Formation energy and minimum direct gap of crystals of space group I4_1/amd, calculated

We calculated formation energy and minimum direct gap for 10 crystals of space group I4_1/amd. The runs used PBE in GPAW 26.7.0. Results are in the table. Mean atomic mass comes from the chemical formula, not from the calculations.

| crystal | formation energy (eV/atom) | mean atomic mass (u) | minimum direct gap (eV) |
|---|---|---|---|
| NaBiS2 | −0.736 | 74.02 | 1.0 |
| ScAlN2 | −1.427 | 24.99 | 1.1 |
| CaMnSe2 | −1.139 | 63.24 | 1.3 |
| YInN2 | −0.690 | 57.94 | 1.3 |
| CaMnO2 | −2.033 | 31.75 | 1.5 |
| MgZnCl4 | −1.125 | 38.58 | 1.6 |
| ZnCdF4 | −2.131 | 42.30 | 3.0 |
| TaBiO4 | −2.071 | 75.65 | 3.4 |
| LuAsO4 | −2.276 | 52.31 | 3.5 |
| YPO4 | −2.990 | 30.65 | 5.8 |

The trend is negative. Crystals whose minimum direct gap is larger usually show a lower formation energy. MgZnCl4 and ScAlN2 do not fit. With 1.6 eV against 1.1 eV, MgZnCl4 has the larger minimum direct gap. Its formation energy, −1.125 eV/atom, is nonetheless higher than that of ScAlN2, −1.427 eV/atom.